The mean nearest-neighbour distance, electron affinity, ionisation energy and band gap of selected films that contain phosphorus, as calculated

For 16 films that contain phosphorus, we report the mean nearest-neighbour distance, electron affinity, ionisation energy and band gap as obtained from calculations with PBE, run in VASP 6.6.1.

<table>
<tr><th>crystal</th><th>crystal structure</th><th>film</th><th>mean nearest-neighbour distance (Å)</th><th>electron affinity (eV)</th><th>ionisation energy (eV)</th><th>band gap (eV)</th></tr>
<tr><td>In3SbAsP(11-20)</td><td>P3m1</td><td>4.4 Å</td><td>2.616</td><td>3.643</td><td>5.09</td><td>1.448</td></tr>
<tr><td>In3SbP2(100)</td><td>Imm2</td><td>8.7 Å</td><td>2.609</td><td>3.935</td><td>4.98</td><td>1.042</td></tr>
<tr><td>InP(110)</td><td>–</td><td>13 Å, P at the surface</td><td>2.556</td><td>4.174</td><td>5.18</td><td>1.004</td></tr>
<tr><td>Al4Sb2AsP(11-20)</td><td>R3m</td><td>8.4 Å</td><td>2.504</td><td>4.171</td><td>5.07</td><td>0.903</td></tr>
<tr><td>AlInSbP(11-20)</td><td>P3m1</td><td>6.5 Å</td><td>2.483</td><td>4.315</td><td>5.13</td><td>0.811</td></tr>
<tr><td>Al2InAs2P(100)</td><td>Imm2</td><td>6.1 Å</td><td>2.462</td><td>4.831</td><td>5.28</td><td>0.452</td></tr>
<tr><td>AlGaSbP(11-20)</td><td>R3m</td><td>4.1 Å</td><td>2.400</td><td>3.678</td><td>5.34</td><td>1.665</td></tr>
<tr><td>Al3Ga2As3P2(100)</td><td>Imm2</td><td>6.0 Å</td><td>2.400</td><td>4.945</td><td>5.35</td><td>0.405</td></tr>
<tr><td>Al5As2P3(100)</td><td>–</td><td>8 Å, As at the surface</td><td>2.371</td><td>4.243</td><td>5.60</td><td>1.353</td></tr>
<tr><td>Al2Ga2AsP3(11-20)</td><td>R3m</td><td>7.9 Å</td><td>2.367</td><td>4.175</td><td>5.46</td><td>1.287</td></tr>
<tr><td>GaP(110)</td><td>zinc blende</td><td>7.8 Å</td><td>2.357</td><td>4.078</td><td>5.38</td><td>1.300</td></tr>
<tr><td>Al4GaP5(100)</td><td>I-4</td><td>13.1 Å</td><td>2.340</td><td>4.670</td><td>5.56</td><td>0.885</td></tr>
<tr><td>AlP(11-20)</td><td>wurtzite</td><td>7.8 Å</td><td>2.336</td><td>3.918</td><td>5.86</td><td>1.941</td></tr>
<tr><td>KLi2PS4(100)</td><td>I-42m</td><td>16.3 Å</td><td>2.307</td><td>3.407</td><td>5.81</td><td>2.404</td></tr>
<tr><td>GaCuPCl(11-20)</td><td>R3m</td><td>7.7 Å</td><td>2.242</td><td>3.615</td><td>5.46</td><td>1.840</td></tr>
<tr><td>Al2Ga2SbP2N(11-20)</td><td>–</td><td>8 Å, N at the surface</td><td>2.167</td><td>3.943</td><td>5.24</td><td>1.300</td></tr>
</table>

Among the crystals listed, the highest ionisation energy belongs to AlP(11-20) (5.86 eV) and the lowest ionisation energy to In3SbP2(100) (4.98 eV). A higher ionisation energy mostly goes together with a smaller mean nearest-neighbour distance in this set, with some exceptions. An example that runs the other way is Al5As2P3(100), whose ionisation energy of 5.60 eV is higher than the 5.24 eV of Al2Ga2SbP2N(11-20), while its mean nearest-neighbour distance, 2.371 Å, is larger than the 2.167 Å found for Al2Ga2SbP2N(11-20).